**Table of minimum direct gaps for crystals that contain platinum**

We calculated the minimum direct gaps of 7 crystals that contain platinum with SCAN in VASP. The table collects the results. Before the calculations, each structure was relaxed with r2SCAN. The mean atomic mass is not computed but derived from the chemical formula.

| crystal | mean atomic mass (u) | minimum direct gap (eV) |
|---|---|---|
| Rb2PtCl6 (Fm-3m) | 64.30 | 2.2 |
| K2PtCl6 (Fm-3m) | 54.00 | 2.1 |
| Cs2PtBr6 (Fm-3m) | 104.48 | 1.7 |
| Cs2Pd2PtS4 (Fmmm) | 89.11 | 1.6 |
| K2PtBr6 (Fm-3m) | 83.63 | 1.4 |
| Ti4PdPt3Sn4 (P-43m) | 113.16 | 0.9 |
| Na2PtC2 (P-3m1) | 53.02 | 0.5 |

No clear relation between mean atomic mass and minimum direct gap appears in these data. The mean atomic mass of K2PtCl6 (54.00 u) is close to that of Na2PtC2 (53.02 u), whereas their minimum direct gap differs clearly, at 2.1 eV and 0.5 eV.